# Point defects in crystals that contain nickel: density of states near the Fermi level, distance to the site's neighbours and change in volume per atom

Below are density of states near the Fermi level, distance to the site's neighbours and change in volume per atom for 10 point defects in crystals that contain nickel, as obtained from calculations with PBE in VASP.

| crystal | crystal structure | defect | DOS within 0.4 eV of the Fermi level (states/eV per atom) | mean distance to neighbours (Å) | change in volume (%) |
|---|---|---|---|---|---|
| CoNi2Si6 | P-3m1 | 16.7% In | 0.29 | 2.59 | 9.49 |
| CoNiSi2 | Pmm2 | 25% Zn | 0.34 | 2.49 | 2.99 |
| NiPtSi2 | Pmc2_1 | 12.5% Cu | 0.31 | 2.59 | 0.65 |
| AlNiCuAg | F-43m | Ge-doped, cell of 32 atoms | 0.41 | 2.59 | 0.39 |
| HfNi2Si2 | I4/mmm | Zr-doped, cell of 25 atoms | 0.54 | 2.98 | 0.29 |
| Ni3IrSi4 | Pm | 25% Al | 0.29 | 2.52 | 0.10 |
| In6Ni5Ag | Pmmm | 8.33% Cd | 0.55 | 2.73 | 0.06 |
| NiCuAgSn | Pmm2 | 25% In | 0.44 | 2.82 | -0.12 |
| LuNi2B2C | I4/mmm | 25% Fe | 0.28 | 2.00 | -0.17 |
| Ni3W4 | Fmm2 | 25% Mn | 0.92 | 2.65 | -4.31 |

Crystals with a larger distance to the site's neighbours tend to have a higher density of states near the Fermi level as well. CoNi2Si6 with 16.7% In and CoNiSi2 with 25% Zn do not follow this tendency. CoNi2Si6 with 16.7% In has the larger distance to the site's neighbours (2.59 Å against 2.49 Å), but its density of states near the Fermi level is lower (0.29 states/eV per atom against 0.34 states/eV per atom).

The comparison of Zr-doped HfNi2Si2 with Ni3W4 with 25% Mn runs against the tendency too: distance to the site's neighbours is 2.98 Å for Zr-doped HfNi2Si2 and 2.65 Å for Ni3W4 with 25% Mn, so Zr-doped HfNi2Si2 has the larger distance to the site's neighbours, but density of states near the Fermi level is 0.54 states/eV per atom for Zr-doped HfNi2Si2 and 0.92 states/eV per atom for Ni3W4 with 25% Mn, which makes it lower for Zr-doped HfNi2Si2. Ni3W4 with 25% Mn has the highest density of states near the Fermi level, at 0.92 states/eV per atom. LuNi2B2C with 25% Fe has the lowest, at 0.28 states/eV per atom.